For each of 8 films with (110) faces, the table gives density of states near the Fermi level, work function and mean nearest-neighbour distance. Values are results of r2SCAN+D3(BJ)-ATM calculations carried out with the unnamed plane-wave code.

```
crystal         crystal structure    film  DOS within 0.2 eV of the Fermi level (states/eV per atom)  work function (eV)  mean nearest-neighbour distance (Å)
PdPt2(110)                 I4/mmm   7.8 Å                                                       1.66                 5.5                                2.724
Mo(110)                       bcc  19.9 Å                                                       0.65                 4.6                                2.687
TiAl2Ag(110)               P4/mmm   8.1 Å                                                       0.62                 4.3                                2.759
IrO2(110)                    Pa-3   6.9 Å                                                       0.61                 5.3                                1.930
TiWSi2Ge2(110)               F222   8.2 Å                                                       0.45                 4.2                                2.507
Sc5As4Se(110)                I4/m   6.0 Å                                                       0.39                 3.8                                2.606
VO2(110)                 P4_2/mnm  12.8 Å                                                       0.29                 5.7                                1.827
ZrTiC2(110)                P4/mmm   6.8 Å                                                       0.22                 3.9                                2.196
```

The highest density of states near the Fermi level in the table belongs to PdPt2(110) (1.66 states/eV per atom), the lowest to ZrTiC2(110) (0.22 states/eV per atom). The density of states near the Fermi level and the mean nearest-neighbour distance broadly rise together: a higher density of states near the Fermi level usually comes with a larger mean nearest-neighbour distance. IrO2(110) and Sc5As4Se(110) do not follow this tendency. IrO2(110) has the higher density of states near the Fermi level (0.61 states/eV per atom against 0.39 states/eV per atom), but its mean nearest-neighbour distance (1.930 Å) is smaller than that of Sc5As4Se(110) (2.606 Å). With almost equal densities of states near the Fermi level, 0.62 states/eV per atom for TiAl2Ag(110) and 0.61 states/eV per atom for IrO2(110), the two crystals differ clearly in mean nearest-neighbour distance, at 2.759 Å and 1.930 Å.